Below are the maximum atomic spin moments of 11 crystals of four elements. We calculated them with r2SCAN, using VASP. Before these calculations, each crystal structure had been relaxed with PBEsol. Bear in mind that the mean atomic mass is not a computed value. The formula fixes it.

```
crystal      structure  mean atomic mass (u)  max. spin moment of an atom (μB)
LiMnPO4           Pnma                 22.41                               4.6
MnCo2NiPd12     I4/mmm                 94.28                               4.1
MnFe2Pd4Pt5       Pmm2                130.64                               4.0
AlFeBi2O6         Amm2                 59.68                               4.0
Sr3Fe2Br2O5     I4/mmm                 51.20                               3.9
MnFeNi5Pd       P4/mmm                 63.83                               3.8
Cr4FeCuS8        F-43m                 41.70                               3.4
Fe4CoNi5Ru2       I4mm                 64.83                               2.9
Fe2CoCuB4         Imm2                 34.68                               1.2
Ce2YScO6          P3m1                 51.01                               1.0
CsTiSeO           Pmm2                 68.94                               0.8
```

The mean atomic mass says little about the maximum atomic spin moment here. The two do not follow each other in any clear way. A near match in mean atomic mass (51.20 u for Sr3Fe2Br2O5, 51.01 u for Ce2YScO6) does not mean a near match in maximum atomic spin moment. Here it is 3.9 μB against 1.0 μB.